## Basal-plane product of resistivity and mean free path and basal-plane Drude plasma energy across crystals of two elements

The table lists the basal-plane product of resistivity and mean free path and basal-plane Drude plasma energy of 15 crystals of two elements, calculated with PBE in FLEUR. Before these runs, PBEsol relaxes each crystal structure. The calculations do not produce the mean atomic mass. The formula determines it.

```
crystal         mean atomic mass (u)  basal-plane product of resistivity and mean free path (×10⁻¹⁶ Ω m²)  basal-plane Drude plasma energy (eV)
NbIr (P4/mmm)                    143                                                                5.561                                   8.0
CdPd (WC type)                   109                                                                9.304                                   6.4
PtRu (P4/mmm)                    148                                                                3.952                                   8.7
AlCu (R-3m)                       45                                                                6.699                                   8.7
TiH2 (I4/mmm)                     17                                                               15.867                                   3.1
CuAu (P4/mmm)                    130                                                                8.440                                   7.9
RuOs (WC type)                   146                                                                5.748                                   8.2
NiCu (R-3m)                       61                                                                5.720                                   5.9
RhRu (R-3m)                      102                                                                3.842                                   9.6
NiRu (R-3m)                       80                                                                4.449                                   8.0
LiPt (WC type)                   101                                                                7.232                                   8.1
AgPd (P4/mmm)                    107                                                                8.220                                   7.1
AgPb (P4/mmm)                    158                                                               11.087                                   7.6
IrRu (WC type)                   147                                                                5.085                                   8.2
GaAg (WC type)                    89                                                               10.503                                   7.7
```

A larger basal-plane product of resistivity and mean free path usually goes with a lower basal-plane Drude plasma energy in this set. One exception is AlCu compared with NiRu. Its basal-plane product of resistivity and mean free path is larger (6.699 ×10⁻¹⁶ Ω m² against 4.449 ×10⁻¹⁶ Ω m²), while its basal-plane Drude plasma energy is higher (8.7 eV against 8.0 eV).

The tendency also fails for CuAu relative to NiCu. The basal-plane product of resistivity and mean free path of CuAu is larger, at 8.440 ×10⁻¹⁶ Ω m² against 5.720 ×10⁻¹⁶ Ω m², but its basal-plane Drude plasma energy is higher, at 7.9 eV against 5.9 eV. The mean basal-plane product of resistivity and mean free path is 4.615 ×10⁻¹⁶ Ω m² over the 5 crystals that contain ruthenium and 8.863 ×10⁻¹⁶ Ω m² over the others.